Listed: 7 crystals of space group R-3, with their maximum zone-centre phonon frequency without LO shift, density and volume per atom from MACE-MPA-0 calculations in MACE 0.3.16.

```
crystal	max. phonon at Γ, no LO shift (cm⁻¹)	density (g/cm³)	volume per atom (Å³)
MgOsO3	633	8.19	10.646
La2PtGeO6	539	8.04	13.256
La2InFeO6	549	6.76	13.366
La2VCrO6	662	6.41	12.351
Li2FeOsN6	695	5.82	9.813
Sc3InO6	667	4.66	12.316
MgGeS3	326	3.31	19.361
```

Of all entries, MgOsO3 has the highest density and MgGeS3 the lowest: 8.19 g/cm³ and 3.31 g/cm³. Density and volume per atom appear unrelated in these data.

Density equals mean atomic mass over volume per atom. The factor 1.6605 converts u/Å³ to g/cm³. The 3 crystals that contain lanthanum have a mean density of 7.07 g/cm³, the others one of 5.50 g/cm³.